**Results for crystals of space group Pnma that contain oxygen: band gap and lattice parameter c**

The table below gives the band gap and lattice parameter c of 6 crystals of space group Pnma that contain oxygen, all calculated with r2SCAN in the unnamed plane-wave code.

| crystal | band gap (eV) | c (Å) |
|---|---|---|
| SO3 | 1.41 | 5.613 |
| WO3 | 1.29 | 5.243 |
| MoO3 | 0.35 | 5.201 |
| TeO3 | 1.90 | 5.006 |
| VO2 | 0.00 | 4.808 |
| GaHO2 | 4.32 | 4.514 |

The band gap does not follow the lattice parameter c in any clear way in this set. The band gap ranges from 0.00 eV for VO2 up to 4.32 eV for GaHO2.